Values of density and volume per atom for crystals of space group R-3m

Calculations with GFN1-xTB in tblite 0.8.0 gave density and volume per atom for 11 crystals of space group R-3m. The table collects the results. Mean atomic masses come from the chemical formula alone.

```
crystal  density (g/cm³)  volume per atom (Å³)  mean atomic mass (u)
Ti5C2N3              5.4                   9.5                  30.5
ZrTi4N5              6.3                   9.3                  35.3
Ti2C                 4.7                  12.7                  35.9
Ti4WC5               7.6                   9.5                  43.5
Si3Ge2               3.3                  22.8                  45.9
Si4Sn                3.2                  23.7                  46.2
AlAs                 3.6                  23.5                  51.0
GaAlAs2              5.7                  18.1                  61.6
Si3Sn2               4.1                  26.1                  64.3
InP                  4.4                  27.7                  72.9
Ru                  11.9                  14.1                 101.1
```

The mean atomic mass and the volume per atom tend to rise together in this table. One exception is Ru. Its mean atomic mass of 101.1 u exceeds the 46.2 u of Si4Sn. Its volume per atom, 14.1 Å³, is nevertheless smaller than the 23.7 Å³ of Si4Sn. The volume per atom is largest for InP (27.7 Å³). It is smallest for ZrTi4N5 (9.3 Å³).